We calculated the density and volume per atom of 8 crystals that contain phosphorus with PBEsol+D4, using VASP. The results are shown in the table below. Unlike the other columns, the mean atomic mass needs no calculation of this kind. We can work it out from the formula alone.

```
crystal    structure  density (g/cm³)  mean atomic mass (u)  volume per atom (Å³)
BPO4             I-4              2.8                    18                 10.45
BP       zinc blende              3.1                    21                 11.36
MgGeP2         I-42d              3.1                    40                 21.56
GaP         wurtzite              4.2                    50                 19.67
GaP      zinc blende              4.2                    50                 19.68
InP        rock salt              6.1                    73                 19.91
LaP        rock salt              5.4                    85                 26.27
TaP           I4_1md             11.5                   106                 15.31
```

There is a tendency in the table: where the mean atomic mass is higher, the density is usually higher as well. It is a tendency, not a strict law, so some crystals may not follow it. We can see an exception when we compare LaP with InP. LaP has the higher mean atomic mass (85 u against 73 u), and yet its density of 5.4 g/cm³ is lower than the 6.1 g/cm³ of InP.

Why is LaP the less dense of the two, even though its atoms are heavier? The answer is the room they take up. The volume per atom is 26.27 Å³ for LaP, against 19.91 Å³ for InP. Density is the mean atomic mass divided by the volume per atom, so the extra room more than makes up for the heavier atoms. The density spans a range from 2.8 g/cm³ for BPO4 up to 11.5 g/cm³ for TaP. These are the lowest and highest values in the table.